## Calculated Poisson's ratio and minimum optical phonon frequency of crystals that contain yttrium

The following table gathers calculated values of the Poisson's ratio and minimum optical phonon frequency for 8 crystals that contain yttrium. All of them come from PBEsol calculations carried out in the unnamed code.

```
crystal      structure  Poisson's ratio  min. optical phonon at Γ (cm⁻¹)
YH2           fluorite            0.249                              945
YScN2             Pmmn            0.204                              135
YN            P6_3/mmc            0.332                              118
YPtSn     half-Heusler            0.348                              112
YAlSi2O7            C2            0.300                              110
YIn3        Cu3Au type            0.290                               94
YGaInN3           P3m1            0.334                               79
YAlN2             P3m1            0.368                               59
```

There is a general tendency for the Poisson's ratio to be lower where the minimum optical phonon frequency is higher. Compare YN with YIn3. Although YN has the higher minimum optical phonon frequency (118 cm⁻¹ versus 94 cm⁻¹), its Poisson's ratio of 0.332 is higher than that of YIn3, which is 0.290.